This table contains calculated values of maximum atomic spin moment and gap between filled and empty levels for 7 point defects in crystals that contain carbon. The calculations used PBE and were carried out in GPAW 26.7.0. Prior to these calculations, all structures were relaxed with PBEsol.

| crystal | crystal structure | defect | max. spin moment of an atom (μB) | gap between filled and empty levels (eV) |
|---|---|---|---|---|
| ZnCO3 | R-3c | Zn vacancy, cell of 39 atoms | 0.1 | 0.000 |
| CO2 | P4_12_12 | 25% B | 0.1 | 0.000 |
| ScInCS | P3m1 | C vacancy, cell of 35 atoms | 0.0 | 0.000 |
| HfSiC2 | P3m1 | La-doped, cell of 48 atoms | 0.2 | 0.281 |
| Si2CO6 | C2 | 25% Sb | 0.2 | 0.427 |
| LiC | Immm | Ga-doped, cell of 32 atoms | 0.2 | 0.700 |
| C | P6_3/mmc | C interstitial, cell of 49 atoms | 0.3 | 0.820 |

Mean gap between filled and empty levels: 0.142 eV for the 3 crystals that contain oxygen, 0.450 eV for the remaining crystals. On the whole, gap between filled and empty levels follows maximum atomic spin moment. Entries with a larger maximum atomic spin moment mostly show a larger gap between filled and empty levels.